### Calculated maximum zone-centre phonon frequency without LO shift, minimum optical phonon frequency, effective hole mass and band gap for crystals that contain aluminium

The table gives calculated values of the maximum zone-centre phonon frequency without LO shift, minimum optical phonon frequency, effective hole mass and band gap for 16 crystals that contain aluminium. The calculations were done in VASP 6.6.1 with PBEsol.

| crystal | structure | max. phonon at Γ, no LO shift (cm⁻¹) | min. optical phonon at Γ (cm⁻¹) | hole mass (mₑ) | band gap (eV) |
|---|---|---|---|---|---|
| Al4GaAsP4 | R3m | 465.29 | 57 | 0.323 | 1.25 |
| CaAlInTe2S2 | C2 | 456.02 | 43 | 0.439 | 2.25 |
| LaAlS3 | R-3c | 384.61 | 29 | 0.454 | 1.34 |
| AlGaB2N4 | Amm2 | 939.76 | 197 | 0.618 | 2.99 |
| Al5Sb3As2 | I-4m2 | 352.04 | 53 | 0.185 | 0.72 |
| Al2GaP2N | I-4m2 | 507.33 | 103 | 0.258 | 0.35 |
| AlGaS3 | R-3 | 394.31 | 86 | 0.607 | 1.63 |
| MgAl2S4 | spinel | 422.85 | 129 | 0.802 | 2.43 |
| AlInAsN3 | P2_1 | 789.02 | 60 | 1.630 | 1.22 |
| LaScAl2O6 | Imm2 | 748.30 | -124 | 1.092 | 3.70 |
| Al4GaSb5 | I-4 | 311.43 | 71 | 0.148 | 1.04 |
| TaAlC2 | P6_3mc | 800.44 | 78 | 0.736 | 0.66 |
| ScAl2GaN4 | P4mm | 742.18 | 149 | 0.296 | 0.65 |
| LaYAl2O6 | P-3m1 | 874.32 | 101 | 1.686 | 3.45 |
| TiAl2Ru | F-43m | 380.57 | 189 | 0.618 | 0.49 |
| Al2Ga2InAs5 | Imm2 | 373.90 | 50 | 0.126 | 0.65 |

As a rough trend, the maximum zone-centre phonon frequency without LO shift is higher for crystals whose effective hole mass is larger. TiAl2Ru departs from this tendency: its effective hole mass is larger than that of Al2GaP2N (0.618 mₑ against 0.258 mₑ), yet its maximum zone-centre phonon frequency without LO shift is lower (380.57 cm⁻¹ against 507.33 cm⁻¹). In the table of phonon frequencies, a negative value stands for an imaginary frequency. An imaginary frequency means that the structure is not stable in this form.